Elastic constant C33, minimum optical phonon frequency and effective electron mass for a set of crystals that contain copper

Using PBE in the unnamed code, we obtain the elastic constant C33, minimum optical phonon frequency and effective electron mass of 9 crystals that contain copper. The table below lists the results.

```json
[
  {"crystal": "AlCuSiSe4 (I-4)", "C33 (GPa)": 65.35, "min. optical phonon at Γ (cm⁻¹)": 73, "electron mass (mₑ)": 0.2},
  {"crystal": "GaInCu2O4 (P-3m1)", "C33 (GPa)": 368.83, "min. optical phonon at Γ (cm⁻¹)": 44, "electron mass (mₑ)": 0.5},
  {"crystal": "GaCd2CuS4 (I-42m)", "C33 (GPa)": 86.47, "min. optical phonon at Γ (cm⁻¹)": 63, "electron mass (mₑ)": 0.1},
  {"crystal": "Rb5CuSe3 (P-62m)", "C33 (GPa)": 22.86, "min. optical phonon at Γ (cm⁻¹)": 25, "electron mass (mₑ)": 0.2},
  {"crystal": "CuInS2 (P6_3/mmc)", "C33 (GPa)": 196.99, "min. optical phonon at Γ (cm⁻¹)": 16, "electron mass (mₑ)": 0.2},
  {"crystal": "LuInCu2O4 (P-3m1)", "C33 (GPa)": 296.18, "min. optical phonon at Γ (cm⁻¹)": 34, "electron mass (mₑ)": 0.5},
  {"crystal": "ScInCu2O4 (P-3m1)", "C33 (GPa)": 332.67, "min. optical phonon at Γ (cm⁻¹)": 45, "electron mass (mₑ)": 0.5},
  {"crystal": "ScAlCu2O4 (P-3m1)", "C33 (GPa)": 434.10, "min. optical phonon at Γ (cm⁻¹)": 62, "electron mass (mₑ)": 0.6},
  {"crystal": "AlInCu2O4 (P-3m1)", "C33 (GPa)": 406.80, "min. optical phonon at Γ (cm⁻¹)": 52, "electron mass (mₑ)": 0.5}
]
```

ScAlCu2O4 has the highest elastic constant C33 in the table, 434.10 GPa, and Rb5CuSe3 has the lowest, 22.86 GPa. Where the elastic constant C33 is higher, the effective electron mass is mostly larger too.

GaCd2CuS4 and Rb5CuSe3 go against this tendency: GaCd2CuS4 has the higher elastic constant C33 (86.47 GPa against 22.86 GPa), yet its effective electron mass is smaller (0.1 mₑ against 0.2 mₑ). Splitting the table, we find a mean elastic constant C33 of 367.72 GPa for the 5 crystals that contain oxygen and of 92.92 GPa for the rest.